**Point defects in crystals that contain oxygen, calculated maximum shift of a host atom, defect formation energy and outward shift of the neighbours**

For 12 point defects in crystals that contain oxygen, the maximum shift of a host atom, defect formation energy and outward shift of the neighbours were calculated with PBEsol. The calculations were run in GPAW 26.7.0, and the results are collected in the table.

| crystal | crystal structure | defect | max. shift of a host atom (Å) | defect formation energy (eV) | mean outward shift of neighbours (Å) |
|---|---|---|---|---|---|
| WMoO6 | P4mm | Mo vacancy, cell of 31 atoms | 0.867 | 16.6 | -0.144 |
| ZrHfO4 | P-4m2 | Hf vacancy, cell of 23 atoms | 0.221 | 16.6 | 0.068 |
| RbW2O6 | Fm-3m | W vacancy, cell of 35 atoms | 0.168 | 12.7 | 0.140 |
| GeSnO4 | Cmmm | Sn vacancy, cell of 23 atoms | 0.149 | 11.3 | 0.040 |
| AlCuO2 | P6_3/mmc | Cu-on-Al antisite, cell of 32 atoms | 0.083 | 6.5 | 0.083 |
| NbInSi2O8 | I-4m2 | O vacancy (3-fold site), cell of 35 atoms | 0.674 | 4.9 | -0.211 |
| MgZn2O3 | C2/m | O vacancy (site 2 of 4), cell of 23 atoms | 0.278 | 4.8 | -0.054 |
| MgZnGe2O6 | R3 | Zn-on-Ge antisite (site 2 of 2), cell of 40 atoms | 0.138 | 4.5 | 0.090 |
| NaCuO | I4/mmm | O vacancy, cell of 35 atoms | 0.157 | 4.0 | -0.090 |
| MgFe2O4 | I4_1/amd | Fe-on-Mg antisite, cell of 28 atoms | 0.114 | 2.9 | -0.082 |
| SnPbO3 | R3c | Sn-on-Pb antisite, cell of 30 atoms | 0.055 | 0.2 | -0.038 |
| KCu3O2 | R-3m | Cu vacancy, cell of 23 atoms | 1.008 | -0.3 | 0.290 |

Between maximum shift of a host atom and defect formation energy, no clear connection can be made out for these crystals. The largest maximum shift of a host atom in the table is found for the Cu vacancy in KCu3O2 (1.008 Å), the smallest for the Sn-on-Pb antisite in SnPbO3 (0.055 Å).